## Table of entropy at 298 K and volume per atom for crystals of two elements

The 10 crystals of two elements in the table come with their entropy at 298 K and volume per atom. These are PET-OMAD-S results from UPET. Note on the mass column: these values come from the formulas, not from the calculations.

```
crystal,entropy at 298 K (J/(K·mol of atoms)),mean atomic mass (u),volume per atom (Å³)
PbTe (rock salt),55,167,33.39
Si3Ge (P-3m1),24,39,20.59
Si7Ge (Amm2),22,34,20.32
Al2S3 (R-3c),22,30,17.09
InNi (P6/mmm),37,87,16.81
Pd3Sn (Cu3Au type),38,109,15.67
AgPd (P4/mmm),37,107,15.50
PtRu (P4/mmm),34,148,14.12
LiZn (Fd-3m),29,36,13.87
HfN (rock salt),22,96,11.37
```

On the whole, the mean atomic mass is higher in crystals whose entropy at 298 K is higher. Compare LiZn (entropy at 298 K 29 J/(K·mol of atoms), mean atomic mass 36 u) with HfN (entropy at 298 K 22 J/(K·mol of atoms), mean atomic mass 96 u). Here the crystal with the higher entropy at 298 K has the lower mean atomic mass.